Please find below the ionisation energy and minimum direct gap of 10 single layers, which I calculated with rSCAN in VASP.

```
crystal  ionisation energy (eV)  minimum direct gap (eV)
PtO2                      7.386                      2.5
SnS2                      7.185                      2.2
HfS2                      6.782                      2.4
PbI2                      6.741                      3.2
PtS2                      6.705                      2.2
SnI2                      6.195                      2.7
MoS2                      6.163                      1.8
AlN                       5.619                      4.1
CuI                       4.977                      2.6
Cd2AsI                    4.395                      0.6
```

I see no clear relation between the minimum direct gap and the ionisation energy in this table. In the table, AlN has the largest minimum direct gap and Cd2AsI the smallest minimum direct gap, with values of 4.1 eV and 0.6 eV respectively.